**Calculated density and formation energy, crystals of space group Fm-3m**

This table holds density and formation energy of 7 crystals of space group Fm-3m. None of it is measured. I calculated everything with r2SCAN+rVV10 in VASP. I took the mean atomic mass from the formula, not from the calculations.

| crystal | density (g/cm³) | mean atomic mass (u) | formation energy (eV/atom) |
|---|---|---|---|
| AlPt7 | 19.3 | 174.07 | -0.3525 |
| Rh7W | 13.6 | 113.03 | -0.1050 |
| TiRh7 | 11.6 | 96.03 | -0.3533 |
| AlRu7 | 11.3 | 91.81 | 0.0281 |
| TiPd7 | 11.1 | 99.10 | -0.3280 |
| Ba2TiTaO6 | 7.5 | 59.95 | -3.4416 |
| Sr2ZnWO6 | 6.9 | 52.05 | -2.7631 |

A higher mean atomic mass tends to go with a higher density, though not in every case. TiPd7 and TiRh7 go against this. TiPd7 has the higher mean atomic mass (99.10 u against 96.03 u), yet its density is lower: 11.1 g/cm³ against 11.6 g/cm³. The heavier atoms of TiPd7 do not make it the denser of the two. Its volume per atom is 14.76 Å³, compared with 13.76 Å³ for TiRh7, and this larger volume is what lowers its density.